The table lists density and volume per atom for 15 crystals of two elements, calculated with revPBE+D4 in the unnamed plane-wave code. Mean atomic masses follow from the chemical formulas and are not results of the calculations.

| crystal | density (g/cm³) | volume per atom (Å³) | mean atomic mass (u) |
|---|---|---|---|
| ScF3 (ReO3 type) | 2.52 | 16.78 | 25 |
| NiO (rock salt) | 6.75 | 9.19 | 37 |
| ZnO (wurtzite) | 5.63 | 11.99 | 41 |
| AlNi (CsCl type) | 6.13 | 11.60 | 43 |
| TiCo (CsCl type) | 6.79 | 13.06 | 53 |
| CeO2 (fluorite) | 7.14 | 13.35 | 57 |
| MoP (WC type) | 7.55 | 13.95 | 63 |
| AlRu (CsCl type) | 8.10 | 13.13 | 64 |
| CdO (rock salt) | 8.06 | 13.22 | 64 |
| HfO2 (P2_1/c) | 10.03 | 11.62 | 70 |
| Cu3Au (Cu3Au type) | 12.54 | 12.83 | 97 |
| CdTe (rock salt) | 7.31 | 27.25 | 120 |
| CsI (CsCl type) | 4.23 | 51.00 | 130 |
| PtMo (WC type) | 16.10 | 15.01 | 146 |
| AuSn (NiAs type) | 11.49 | 22.81 | 158 |

Of the crystals listed, PtMo has the highest density (16.10 g/cm³) and ScF3 the lowest density (2.52 g/cm³). Where the density is higher, the mean atomic mass is mostly higher as well.

One exception is MoP compared with CsI: its density is higher (7.55 g/cm³ against 4.23 g/cm³), but its mean atomic mass is lower (63 u against 130 u). CsI is less dense than MoP because its volume per atom, 51.00 Å³, exceeds that of MoP, 13.95 Å³, by enough to offset its heavier atoms.